Crystals with the fcc structure compared by Young's modulus, transverse speed of sound and lattice parameter a

Computed with PET-OMAD-S (UPET 0.3.1): Young's modulus, transverse speed of sound and lattice parameter a for 8 crystals with the fcc structure.

```
crystal  Young's modulus (GPa)  transverse speed of sound (km/s)   a (Å)
Be                       263.6                              7.72  3.1645
Mn                       217.8                              3.01  3.4612
Tc                       262.9                              2.92  3.8331
Pd                        92.2                              1.63  3.8740
Au                        50.2                              0.95  4.0767
Sc                        62.0                              2.75  4.5508
Pb                        22.7                              0.84  4.9355
La                         4.7                              0.49  5.1304
```

Where the transverse speed of sound is higher, the Young's modulus is mostly higher as well. One exception is Mn. Its transverse speed of sound is higher than that of Tc (3.01 km/s vs 2.92 km/s), but its Young's modulus is lower (217.8 GPa vs 262.9 GPa). The highest transverse speed of sound belongs to Be (7.72 km/s) and the lowest to La (0.49 km/s).